The table lists the surface energy and mean nearest-neighbour distance of 19 films that contain silicon. All values were calculated with PBE in CP2K.

```
crystal         crystal structure    film  surface energy (J/m²)  mean nearest-neighbour distance (Å)
Si3N4(0001)                P6_3/m   4.4 Å                   2.84                               1.6742
NbSi2(0001)                P6_422   6.6 Å                   2.30                               2.5888
WSiGe(100)                   I4mm   6.5 Å                   2.26                               2.5935
HfNi2Si2(100)              I4/mmm   5.6 Å                   2.25                               2.3467
TaWSi4(010)                  Cmmm   8.0 Å                   2.17                               2.5492
NiSi(100)                    Pnma  10.4 Å                   2.14                               2.2896
MoSi2(0001)                P6_222  10.9 Å                   2.02                               2.5064
WSi2(0001)                 P6_422   6.6 Å                   2.01                               2.5311
PtIrSi2(010)               P2_1/m   5.3 Å                   1.92                               2.3728
ZrSi(001)                    Cmcm   9.4 Å                   1.79                               2.5751
ZrPtSi2(010)               Pmn2_1  11.5 Å                   1.73                               2.5240
NiPdSi2(010)               Pmn2_1   5.4 Å                   1.66                               2.3521
Ni2SiGe(010)               Pmn2_1   5.3 Å                   1.62                               2.3617
SrSiN2(010)                P2_1/c   7.3 Å                   1.44                               1.9050
NbSiGeC(11-20)               P3m1   5.5 Å                   1.16                               2.0806
NiSiGe(110)          half-Heusler   3.9 Å                   0.98                               2.3549
CoNiSiGe(100)                P2_1   4.5 Å                   0.95                               2.3601
ZrSiO4(001)                I4_1/a   5.3 Å                   0.89                               1.7427
CaSi2(11-20)            CdI2 type   9.7 Å                   0.80                               2.6342
```

In this set, the mean nearest-neighbour distance does not follow the surface energy in any clear way. Si3N4(0001) has the highest surface energy in the table, at 2.84 J/m². CaSi2(11-20) has the lowest, at 0.80 J/m².